The table lists the substitution energy and change in volume per atom of 10 carbon-doped crystals, calculated with r2SCAN+rVV10 in the unnamed plane-wave code.

| crystal | crystal structure | defect | substitution energy (eV) | change in volume (%) |
|---|---|---|---|---|
| ZnSe | wurtzite | C-doped, cell of 36 atoms | 5.980 | -3.18 |
| ZrS2 | CdI2 type | C-doped, cell of 27 atoms | 5.927 | -1.42 |
| InSe | P6_3/mmc | C-doped, cell of 32 atoms | 5.488 | -2.81 |
| Sb2S3 | Pnma | C-doped, cell of 40 atoms | 5.059 | -0.88 |
| BN | wurtzite | C-doped, cell of 72 atoms | 4.698 | 0.42 |
| GaSb | zinc blende | C-doped, cell of 32 atoms | 4.246 | -2.57 |
| W2N3 | P6_3/mmc | C-doped, cell of 40 atoms | 2.392 | 0.20 |
| Ni2B | I4/mcm | C-doped, cell of 24 atoms | 2.256 | -0.07 |
| HfTi2N3 | P2/m | C-doped, cell of 24 atoms | 1.622 | 0.65 |
| MgB2 | P6/mmm | C-doped, cell of 72 atoms | 0.076 | -0.49 |

A higher substitution energy mostly goes with a smaller change in volume per atom. C-doped BN has a higher substitution energy than C-doped MgB2 (4.698 eV against 0.076 eV). Its change in volume per atom, at 0.42 %, is nevertheless larger than the -0.49 % of C-doped MgB2.

Likewise, C-doped Sb2S3 does not follow the tendency relative to C-doped GaSb. Its substitution energy is higher (5.059 eV against 4.246 eV), and its change in volume per atom is nevertheless larger (-0.88 % against -2.57 %). For C-doped ZnSe and C-doped ZrS2, the substitution energy is close, at 5.980 eV and 5.927 eV. The change in volume per atom, at -3.18 % and -1.42 %, is not. Averaged over the 3 crystals that contain nitrogen, the change in volume per atom is 0.42 %, against -1.63 % for the rest.

The defects are neutral, and their energies are for atoms exchanged with the pure elements.